### Table of density of states near the Fermi level and work function: films that contain tin

This table holds calculated density of states near the Fermi level and work function for 13 films that contain tin. The calculations were done in Quantum ESPRESSO 7.5 at the PBEsol level.

| crystal | crystal structure | film | DOS within 0.2 eV of the Fermi level (states/eV per atom) | work function (eV) |
|---|---|---|---|---|
| LiSn2As2(11-20) | R-3m | 6.0 Å | 0.2 | 4.2 |
| Sc3Sn(111) | Cu3Au type | 5.1 Å | 1.6 | 3.7 |
| SnPb(100) | Pmma | 4.7 Å | 0.9 | 4.1 |
| Al2Cu3Sn(100) | – | 11 Å, Sn at the surface | 0.3 | 4.2 |
| Si2GeSnC2(11-20) | P3m1 | 7.0 Å | 0.4 | 4.7 |
| Sn4As3(10-11) | R-3m | 10.6 Å | 0.4 | 4.5 |
| InCu6Sn(001) | – | 10 Å, In at the surface | 0.3 | 4.4 |
| SiSn(11-20) | NiAs type | 3.8 Å | 0.6 | 4.8 |
| Cu6SnSb(0001) | – | 8 Å, Sb at the surface | 0.4 | 4.5 |
| TiCu6Sn(001) | – | 10 Å, Ti at the surface | 0.7 | 3.8 |
| VRh2Sn(100) | I4/mmm | 4.0 Å | 0.9 | 4.6 |
| CdAuSn2(10-10) | – | 12 Å, Sn at the surface | 0.4 | 4.2 |
| In2AuSn2(010) | Fmm2 | 7.3 Å | 0.5 | 4.2 |

Sorting the crystals by density of states near the Fermi level does not bring the work function into any recognisable order. Of the crystals in the table, Sc3Sn(111) has the highest density of states near the Fermi level (1.6 states/eV per atom) and LiSn2As2(11-20) the lowest (0.2 states/eV per atom).